This table collects calculated values for 8 films with (0001) faces that contain aluminium. The properties shown are mean nearest-neighbour distance and band gap, and every value comes from LDA calculations in CP2K.

```
crystal        crystal structure                     film  mean nearest-neighbour distance (Å)  band gap (eV)
Al2In3(0001)                   –  14 Å, Al at the surface                                3.019           0.00
Al(0001)                P6_3/mmc                    7.1 Å                                2.790           0.00
Al2S3(0001)                 R-3c                   10.9 Å                                2.327           1.22
ScAl5O9(0001)                  –  13 Å, Sc at the surface                                1.840           2.48
Al5InO9(0001)                  –  13 Å, In at the surface                                1.835           2.23
Al5GaO9(0001)                  –  13 Å, Ga at the surface                                1.827           4.10
Al2O3(0001)                    –  13 Å, Al at the surface                                1.808           5.26
AlCoO3(0001)                 R-3                    8.6 Å                                1.797           1.25
```

There is a tendency in the table: where the band gap is larger, the mean nearest-neighbour distance is usually smaller. It is a tendency, not a strict law, so some crystals may not follow it. One exception is given by ScAl5O9(0001) and AlCoO3(0001), with values of band gap of 2.48 eV and 1.25 eV and values of mean nearest-neighbour distance of 1.840 Å and 1.797 Å. Here the crystal with the larger band gap, ScAl5O9(0001), has the larger mean nearest-neighbour distance. Of all the crystals in the table, Al2In3(0001) has the largest mean nearest-neighbour distance, at 3.019 Å, and AlCoO3(0001) has the smallest mean nearest-neighbour distance, at 1.797 Å.